**Data set on crystals of three elements, with mean nearest-neighbour distance and maximum atomic spin moment**

PBE calculations in the unnamed plane-wave code gave the mean nearest-neighbour distance and maximum atomic spin moment listed here for 12 crystals of three elements. Unlike the other columns, the mean atomic mass followed directly from the formula.

```
crystal   structure  mean nearest-neighbour distance (Å)  mean atomic mass (u)  max. spin moment of an atom (μB)
Fe2Co2Ni       I4mm                               2.4726                    58                               2.6
LiCrO2         C2/m                               2.0269                    23                               2.3
MnRu3O8        C2/m                               1.9315                    41                               2.3
SrRuO3       I4/mcm                               2.1130                    47                               1.0
TaVO4         P-4m2                               1.9882                    49                               1.5
ErCuAs2      P4/nmm                               2.6859                    95                               2.6
Na6MnCl8      Fm-3m                               2.7098                    32                               4.4
VSi3C4         P3m1                               1.9012                    23                               0.4
Fe3Co2Ni     P4/mmm                               2.4612                    57                               2.8
Co2CuGe2       Pmma                               2.4148                    65                               0.4
Nb4CrN5        C2/m                               2.1339                    49                               2.0
DyRuSi         Pnma                               2.6110                    97                               4.8
```

On the whole, a larger mean nearest-neighbour distance went with a larger maximum atomic spin moment in this table. Co2CuGe2 and MnRu3O8 did not fit the tendency. Co2CuGe2 had the larger mean nearest-neighbour distance, 2.4148 Å against 1.9315 Å, and still the smaller maximum atomic spin moment, 0.4 μB against 2.3 μB.

At the top of the range in mean nearest-neighbour distance stood Na6MnCl8 with 2.7098 Å, and at the bottom VSi3C4 with 1.9012 Å. The mean nearest-neighbour distance was almost equal for ErCuAs2 and Na6MnCl8, at 2.6859 Å and 2.7098 Å, while the maximum atomic spin moment differed clearly, at 2.6 μB and 4.4 μB.